# Densities of crystals that contain phosphorus

Below are densities of 9 crystals that contain phosphorus. We calculated them with VASP at the PBE level. The mean atomic mass is not a calculated result. It follows from the formula.

```
crystal,structure,mean atomic mass (u),density (g/cm³)
Al3BP4,P-43m,26.96,2.4
MgGeP2,P3m1,39.72,2.9
AlGaPN,Pc,35.42,3.7
AlGaPN,Pmc2_1,35.42,3.8
Al3Ga3PN5,P3m1,32.59,4.3
Mg2CdPI3,P4/mmm,81.81,4.7
In8Sb4AsP3,P3m1,98.34,5.1
Cr2SiP,P-6m2,40.76,5.5
Bi6Sb2AsPCl2O8,P1,90.11,7.7
```

The highest density in the table belongs to Bi6Sb2AsPCl2O8, at 7.7 g/cm³. The lowest belongs to Al3BP4, at 2.4 g/cm³. Crystals with a higher mean atomic mass mostly have a higher density as well. MgGeP2 breaks the pattern when set beside Al3Ga3PN5. Its mean atomic mass is higher (39.72 u against 32.59 u). Its density, however, is lower (2.9 g/cm³ against 4.3 g/cm³). Al3Ga3PN5 has the lighter atoms of the two. It is still the denser one. The atoms of MgGeP2 each occupy 23.1 Å³, compared with 12.5 Å³ for Al3Ga3PN5. The extra room per atom is the whole reason MgGeP2 is less dense. The 4 crystals that contain aluminium have a mean density of 3.5 g/cm³. The others average 5.2 g/cm³.